For 14 crystals that contain zinc, the table gives the bulk modulus and longitudinal speed of sound that PBE calculations in VASP 6.6.1 yield.

| crystal | bulk modulus (GPa) | longitudinal speed of sound (km/s) |
|---|---|---|
| Ti2Zn (I4/mmm) | 112.01 | 5.675 |
| MgZn2N2 (P-3m1) | 126.17 | 6.085 |
| MgZnO2 (Cm) | 122.42 | 6.639 |
| Mg3Zn2CdSe6 (P3m1) | 48.02 | 4.166 |
| ZnIn4HgS8 (F-43m) | 64.76 | 4.374 |
| ZnCdHgSe3 (P3m1) | 46.58 | 3.361 |
| ZnCd2S3 (P3m1) | 57.21 | 4.354 |
| Zn3HgTe4 (P3m1) | 40.11 | 3.279 |
| ZnBeS2 (P-4m2) | 80.54 | 6.506 |
| NbZn2 (cubic Laves) | 142.63 | 5.595 |
| Ca2ZnPt (Amm2) | 45.18 | 3.578 |
| ZnIn2O4 (spinel) | 134.89 | 5.750 |
| MnZn3 (Cu3Au type) | 84.22 | 4.360 |
| ZnCdO2 (P-4m2) | 108.84 | 4.921 |

Of all entries, NbZn2 has the highest bulk modulus, at 142.63 GPa, and Zn3HgTe4 the lowest bulk modulus, at 40.11 GPa. Crystals with a higher longitudinal speed of sound mostly have a higher bulk modulus as well. Compare ZnBeS2 with NbZn2: the longitudinal speed of sound is 6.506 km/s for ZnBeS2 and 5.595 km/s for NbZn2, while the bulk modulus is 80.54 GPa and 142.63 GPa. So the crystal with the higher longitudinal speed of sound here has the lower bulk modulus. Another exception comes from MgZnO2 and ZnIn2O4. The longitudinal speed of sound of MgZnO2 is higher (6.639 km/s versus 5.750 km/s), yet MgZnO2 has a lower bulk modulus than ZnIn2O4, with 122.42 GPa compared with 134.89 GPa. The 3 crystals that contain mercury have a mean bulk modulus of 50.48 GPa, the others a mean of 96.56 GPa.